Computed volume per atom and band gap across crystals that contain lead

The table below lists volume per atom and band gap for 9 crystals that contain lead, all calculated at the PBEsol level with VASP 6.6.1.

```
crystal             volume per atom (Å³)  band gap (eV)
Sc2SnPbO6 (R-3)                     14.1          3.111
Cs2PbSe3 (C2/m)                     40.2          0.912
Sn2Pb4P2O13 (Imm2)                  12.4          0.850
Pb6Te3Se2S (C2/m)                   30.3          0.415
PbSe (rock salt)                    28.4          0.173
Co3Pb2 (R-3m)                       16.1          0.000
Ge3Sn2Pb2C (R3m)                    26.8          0.000
Si5Ge4PbC2 (Pm)                     18.0          0.000
CdSnPbTe4 (R3m)                     30.3          0.000
```

In this table, band gap and volume per atom show no clear relation to each other.